## Maximum zone-centre phonon frequency without LO shift, electronic permittivity, volume per atom and minimum direct gap across crystals of space group Fm-3m

We report maximum zone-centre phonon frequency without LO shift, electronic permittivity, volume per atom and minimum direct gap of 7 crystals of space group Fm-3m, all computed with PBE using VASP.

```
crystal    max. phonon at Γ, no LO shift (cm⁻¹)  electronic relative permittivity  volume per atom (Å³)  minimum direct gap (eV)
Rb2PdCl6                                 322.63                              3.36                 29.31                      1.3
Ba2ZrPbO6                                706.64                              5.30                 15.75                      2.0
Ba2YNbO6                                 775.22                              4.80                 15.37                      3.0
Sr2HfPbO6                                779.79                              4.77                 14.87                      2.3
Ba2NbAlO6                                720.01                              4.88                 13.04                      3.0
K2TaSbO6                                 838.36                              4.60                 12.99                      2.3
Sr2TaAlO6                                829.63                              4.34                 12.14                      3.6
```

The volume per atom is largest for Rb2PdCl6, at 29.31 Å³, and smallest for Sr2TaAlO6, at 12.14 Å³. A higher maximum zone-centre phonon frequency without LO shift tends to go with a smaller volume per atom. An exception is Ba2YNbO6: its maximum zone-centre phonon frequency without LO shift is higher than that of Ba2NbAlO6 (775.22 cm⁻¹ against 720.01 cm⁻¹), yet its volume per atom is larger (15.37 Å³ against 13.04 Å³).

As PBE usually overestimates volumes slightly, the densities are likely slightly too low. Whether every one of these crystals can be made is not shown by these calculations. Some exist only on paper.